## Volume per atom, Young's modulus and elastic constant C33 of crystals that contain scandium

This entry collects calculated values of the volume per atom, Young's modulus and elastic constant C33 for 10 crystals that contain scandium. All calculations were carried out in UPET at the PET-OMat-S level.

```
crystal               volume per atom (Å³)  Young's modulus (GPa)  C33 (GPa)
Sc2HfN3 (P-3m1)                      11.56                 387.82        423
Sc2AlIn2N5 (R3m)                     11.52                 280.24        389
LaSc2N3 (P-3m1)                      13.67                 247.58        344
ScTaO4 (I4_1md)                      12.16                 235.14        402
ScAl2GaN4 (I-4)                      11.88                 205.17        224
YSc2Ga2N5 (R-3m)                     11.45                 178.93        353
Sc3Al3In5BN12 (P31m)                 13.23                 160.26        238
Y2ScAlIn4N8 (P3m1)                   15.78                 124.24        180
ScZn2CuSe4 (I-42m)                   24.20                  48.36         75
ScAlP2 (P3m1)                        23.51                  41.90        105
```

A tendency can be seen for the volume per atom to be smaller in those crystals whose elastic constant C33 is higher. The tendency does not hold for Sc2HfN3 and YSc2Ga2N5. With an elastic constant C33 of 423 GPa, Sc2HfN3 exceeds YSc2Ga2N5 (353 GPa) in this respect, but its volume per atom of 11.56 Å³ is larger than that of YSc2Ga2N5, which is 11.45 Å³. Separating the 7 crystals that contain nitrogen from the others gives mean volume per atom values of 12.73 Å³ and 19.96 Å³ respectively. At the upper end of the volume per atom values stands ScZn2CuSe4, with 24.20 Å³. At the lower end stands YSc2Ga2N5, with 11.45 Å³.